Mean nearest-neighbour distance, band gap and lattice parameter b across crystals of space group Pm that contain phosphorus

Using VASP with SCAN, we computed the mean nearest-neighbour distance, band gap and lattice parameter b of 8 crystals of space group Pm that contain phosphorus. The table summarizes the results. No calculation is needed for the mean atomic mass, which the formula fixes.

```
crystal        mean atomic mass (u)  mean nearest-neighbour distance (Å)  band gap (eV)  b (Å)
Al2GaIn5Sb2P6                    70                                 2.50           0.00  4.149
GaIn3As3P                        84                                 2.51           0.25  4.192
Al4SbAs2P                        51                                 2.45           0.87  4.060
Al2GaInP4                        45                                 2.38           1.60  3.928
GaIn3P4                          67                                 2.46           1.00  4.071
Al3GaP4                          34                                 2.36           1.92  3.860
AlGaIn2As2P2                     67                                 2.45           0.66  4.050
AlGaIn2P4                        56                                 2.41           1.49  3.985
```

Broadly, a larger lattice parameter b goes with a larger mean nearest-neighbour distance in this set. In this set, the mean nearest-neighbour distance is largest for GaIn3As3P (2.51 Å) and smallest for Al3GaP4 (2.36 Å).